Crystals of space group I-4: basal-plane lattice thermal conductivity at 300 K and volume per atom

The table collects PET-OMAD-S results from UPET 0.3.1 for the basal-plane lattice thermal conductivity at 300 K and volume per atom of 7 crystals of space group I-4.

```
crystal	basal-plane lattice thermal conductivity at 300 K (W/(m K))	volume per atom (Å³)
BPSe4	4.4	22.160
Cu2ZnSnS4	9.9	19.400
BPS4	14.6	18.625
LiGeBO4	17.0	10.031
BPO4	49.0	10.710
Al2GaInN4	52.2	11.815
MgGa2GeN4	72.6	11.549
```

The highest basal-plane lattice thermal conductivity at 300 K belongs to MgGa2GeN4, with 72.6 W/(m K). At the other end, the basal-plane lattice thermal conductivity at 300 K of BPSe4 is lowest, with 4.4 W/(m K). The basal-plane lattice thermal conductivity at 300 K mostly decreases as the volume per atom increases: a larger volume per atom usually comes with a lower basal-plane lattice thermal conductivity at 300 K. Al2GaInN4 departs from this trend: its volume per atom is larger than that of LiGeBO4 (11.815 Å³ against 10.031 Å³), yet its basal-plane lattice thermal conductivity at 300 K is higher (52.2 W/(m K) against 17.0 W/(m K)).